Films that contain gallium: mean nearest-neighbour distance, electron affinity and band gap

The table lists 8 films that contain gallium with their mean nearest-neighbour distance, electron affinity and band gap, calculated with PBEsol in VASP 6.6.1.

```
crystal,crystal structure,film,mean nearest-neighbour distance (Å),electron affinity (eV),band gap (eV)
GaIn4As5(11-20),R3m,8.5 Å,2.5673,4.043,0.897
AlGa2In2As5(100),Imm2,4.1 Å,2.4493,3.840,1.286
AlGa2P3(100),Imm2,3.9 Å,2.2850,3.839,1.891
Ga2In2SbAsP2(11-20),–,"8 Å, Sb at the surface",2.4427,3.777,1.253
GaAl3N4(100),Pmn2_1,4.7 Å,1.8333,3.647,1.834
GaAlN2(11-20),–,"8 Å, Al at the surface",1.8611,3.606,2.142
Sc3Ga2N5(110),I4/mmm,4.4 Å,2.0959,3.371,0.502
Sc2Ga3N5(110),–,"8 Å, Sc at the surface",2.0680,2.497,0.601
```

The electron affinity of GaIn4As5(11-20), 4.043 eV, is the largest electron affinity in the table. At the other end stands Sc2Ga3N5(110) with 2.497 eV. As a rule, the electron affinity rises with the mean nearest-neighbour distance in this table. Against the tendency, the electron affinity of Sc3Ga2N5(110) is smaller than that of GaAl3N4(100) (3.371 eV against 3.647 eV), although Sc3Ga2N5(110) has the larger mean nearest-neighbour distance (2.0959 Å against 1.8333 Å). Similar mean nearest-neighbour distance, different electron affinity: Sc3Ga2N5(110) has 2.0959 Å and 3.371 eV, Sc2Ga3N5(110) has 2.0680 Å and 2.497 eV. Mean electron affinity: 3.280 eV for the 4 crystals that contain nitrogen, 3.875 eV for all others.